The table lists the mean nearest-neighbour distance, surface energy and work function of 12 films with (010) faces, as calculated with PBE in the unnamed plane-wave code.

| crystal | crystal structure | film | mean nearest-neighbour distance (Å) | surface energy (J/m²) | work function (eV) |
|---|---|---|---|---|---|
| VSn2(010) | Fddd | 9.5 Å | 2.653 | 1.0 | 4.0 |
| Mg3ZnIn2(010) | P-62m | 19.9 Å | 3.002 | 0.6 | 3.7 |
| Al5NiCu4(010) | Cm | 4.1 Å | 2.473 | 1.3 | 4.5 |
| ScAl3Ga2N6(010) | C2/m | 4.5 Å | 2.038 | 2.8 | 4.7 |
| CoMo2S4(010) | C2/m | 8.0 Å | 2.282 | 0.9 | 4.9 |
| ZrTa3C4(010) | P2_1/m | 8.0 Å | 2.156 | 3.3 | 3.7 |
| Zr2NbMoC4(010) | C2/m | 8.0 Å | 2.139 | 2.8 | 3.5 |
| CoAgSn2(010) | Pmn2_1 | 20.7 Å | 2.657 | 0.6 | 4.5 |
| TaNb2N3(010) | Amm2 | 5.9 Å | 2.119 | 2.9 | 4.1 |
| YSc2N3(010) | C2/m | 4.9 Å | 2.211 | 2.5 | 2.9 |
| W2Si3Ge(010) | Amm2 | 4.6 Å | 2.570 | 2.0 | 4.6 |
| Nb2AsP(010) | Imm2 | 6.9 Å | 2.515 | 2.4 | 4.6 |

In general, the surface energy is lower where the mean nearest-neighbour distance is larger. One exception is given by W2Si3Ge(010) and CoMo2S4(010), with values of mean nearest-neighbour distance of 2.570 Å and 2.282 Å and values of surface energy of 2.0 J/m² and 0.9 J/m². Here the crystal with the larger mean nearest-neighbour distance, W2Si3Ge(010), has the higher surface energy. A second departure is seen between ZrTa3C4(010) and ScAl3Ga2N6(010). The mean nearest-neighbour distance is larger for ZrTa3C4(010) (2.156 Å) than for ScAl3Ga2N6(010) (2.038 Å), whereas the surface energy is higher for ZrTa3C4(010) (3.3 J/m²) than for ScAl3Ga2N6(010) (2.8 J/m²).